## Table of work function, density of states near the Fermi level and mean nearest-neighbour distance for films that contain niobium

The work function, density of states near the Fermi level and mean nearest-neighbour distance were calculated for 8 films that contain niobium. The method is PBEsol. The program is VASP 6.6.1.

```
crystal	crystal structure	film	work function (eV)	DOS within 0.2 eV of the Fermi level (states/eV per atom)	mean nearest-neighbour distance (Å)
Ta2NbC3(100)	C2/m	20.0 Å	3.718	0.27	2.1783
NbC(001)	rock salt	17.8 Å	3.749	0.38	2.1855
Ta3Nb2N5(10-10)	–	8 Å, Nb at the surface	4.081	0.42	2.0751
Hf5NbN6(100)	C2/m	14.2 Å	3.685	0.47	2.1785
TiNbGe2(010)	Cmmm	4.7 Å	3.841	0.70	2.6058
Nb3Au2(001)	–	8 Å, Au at the surface	4.853	1.10	2.8175
NbW4(010)	Fmmm	4.5 Å	4.672	1.11	2.5954
Ti3Nb(100)	I4/mmm	7.8 Å	4.158	1.86	2.6827
```

Crystals with a higher density of states near the Fermi level mostly have a larger work function. The tendency does not hold for Hf5NbN6(100) and NbC(001). The density of states near the Fermi level of Hf5NbN6(100) is higher (0.47 states/eV per atom, against 0.38 states/eV per atom for NbC(001)). Its work function is smaller (3.685 eV, against 3.749 eV). The largest value of the work function is 4.853 eV, for Nb3Au2(001). The smallest is 3.685 eV, for Hf5NbN6(100).